**Computed effective electron mass, effective hole mass and density for crystals of four elements**

We ran PBEsol in VASP on 9 crystals of four elements. What came out is the effective electron mass, effective hole mass and density you see in the table.

```json
[
  {"crystal": "SrZr2PbO6", "structure": "Amm2", "electron mass (mₑ)": 0.71, "hole mass (mₑ)": 0.7, "density (g/cm³)": 6.64},
  {"crystal": "YSc2InN4", "structure": "Cccm", "electron mass (mₑ)": 0.27, "hole mass (mₑ)": 0.4, "density (g/cm³)": 5.88},
  {"crystal": "MgSc2SnO6", "structure": "P-6m2", "electron mass (mₑ)": 0.63, "hole mass (mₑ)": 1.2, "density (g/cm³)": 4.57},
  {"crystal": "Y2Sc2GaN5", "structure": "C2/m", "electron mass (mₑ)": 0.30, "hole mass (mₑ)": 0.5, "density (g/cm³)": 5.53},
  {"crystal": "Ag6BiPS6", "structure": "R3", "electron mass (mₑ)": 0.41, "hole mass (mₑ)": 0.7, "density (g/cm³)": 6.11},
  {"crystal": "Ga5InAs4P2", "structure": "R3", "electron mass (mₑ)": 0.06, "hole mass (mₑ)": 0.1, "density (g/cm³)": 5.05},
  {"crystal": "Ga2CuAuS4", "structure": "I-4", "electron mass (mₑ)": 0.08, "hole mass (mₑ)": 0.2, "density (g/cm³)": 5.63},
  {"crystal": "Li2Ga2SeS3", "structure": "C2", "electron mass (mₑ)": 0.31, "hole mass (mₑ)": 0.6, "density (g/cm³)": 3.33},
  {"crystal": "Li2CdGeO4", "structure": "C2/m", "electron mass (mₑ)": 0.36, "hole mass (mₑ)": 1.5, "density (g/cm³)": 5.32}
]
```

The density runs from 3.33 g/cm³ for Li2Ga2SeS3 up to 6.64 g/cm³ for SrZr2PbO6. What about the effective electron mass and the density? In this table I don't see a clear link between them. There are 4 crystals here that contain gallium. On average their density is 4.88 g/cm³, against 5.70 g/cm³ for the remaining ones.